The substitution energy, change in volume per atom and distance to the site's neighbours in this table belong to 12 point defects in crystals that contain oxygen and result from calculations with PET-OMat-S+D3(BJ) in UPET.

| crystal | crystal structure | defect | substitution energy (eV) | change in volume (%) | mean distance to neighbours (Å) |
|---|---|---|---|---|---|
| Ba3ZnN2O | P4/mmm | As-doped, cell of 28 atoms | 0.273 | 4.94 | 2.2010 |
| SiO2 | P4_2/mnm | As-doped, cell of 24 atoms | 6.801 | 4.60 | 1.9324 |
| GeO2 | P3_121 | In-doped, cell of 27 atoms | 2.936 | 2.59 | 2.0390 |
| In2O3 | R-3c | Ce-doped, cell of 30 atoms | −4.232 | 2.14 | 2.3234 |
| ZrO2 | P4_2/nmc | Y-doped, cell of 24 atoms | 2.071 | 1.76 | 2.2796 |
| Li2SiO3 | Cmc2_1 | Al-doped, cell of 36 atoms | 2.282 | 1.13 | 1.7609 |
| MgGaInO4 | R3m | Sn-doped, cell of 28 atoms | 0.768 | 1.05 | 2.1556 |
| SrBe3O4 | P-62c | K-doped, cell of 48 atoms | 3.453 | 0.37 | 2.9017 |
| Al3InO6 | R3 | Zn-doped, cell of 40 atoms | 1.115 | −0.71 | 2.1771 |
| GaInO3 | Cm | Al-doped, cell of 30 atoms | −2.555 | −0.88 | 1.8261 |
| Sr2ZrHfO6 | I4/m | Y-doped, cell of 30 atoms | 0.607 | −1.38 | 2.5940 |
| In2Si2O7 | C2/m | Ga-doped, cell of 44 atoms | −0.112 | −1.91 | 2.0370 |

In this table the distance to the site's neighbours does not follow the substitution energy in any clear way. Of all entries, K-doped SrBe3O4 shows the largest distance to the site's neighbours (2.9017 Å) and Al-doped Li2SiO3 the smallest (1.7609 Å). The mean distance to the site's neighbours is 1.9101 Å for the 3 crystals that contain silicon and 2.2775 Å for the rest.

All defects are neutral, and their energies refer to atoms exchanged with the pure elements.